Calculated density, volume per atom and Young's modulus for crystals of space group Immm

Here are 8 crystals of space group Immm with their density, volume per atom and Young's modulus, calculated with SevenNet-0 using SevenNet.

```
crystal    density (g/cm³)  volume per atom (Å³)  Young's modulus (GPa)
Y2TaAs3O             6.557                 21.69                     79
Fe2NiCu2             8.631                 11.45                    123
TiRu2GeO8            5.865                 10.63                    186
YSc2In2N5            6.197                 12.82                    222
ZrSi2SnO8            5.266                 10.36                    301
Cr2MoB12             4.657                  7.84                    302
HfSi2SnO8            6.508                 10.24                    320
TiSi2SnO8            4.989                  9.73                    324
```

In terms of Young's modulus, the range runs from 79 GPa for Y2TaAs3O up to 324 GPa for TiSi2SnO8. Where the volume per atom is larger, the Young's modulus tends to be lower. YSc2In2N5 and Fe2NiCu2 go the other way. The volume per atom is 12.82 Å³ for YSc2In2N5 and 11.45 Å³ for Fe2NiCu2, so larger for YSc2In2N5, but the Young's modulus of YSc2In2N5 is higher, 222 GPa against 123 GPa. In the series TiSi2SnO8 324 GPa, ZrSi2SnO8 301 GPa, HfSi2SnO8 320 GPa, only one element changes, moving down its group, but the Young's modulus does not move in one direction.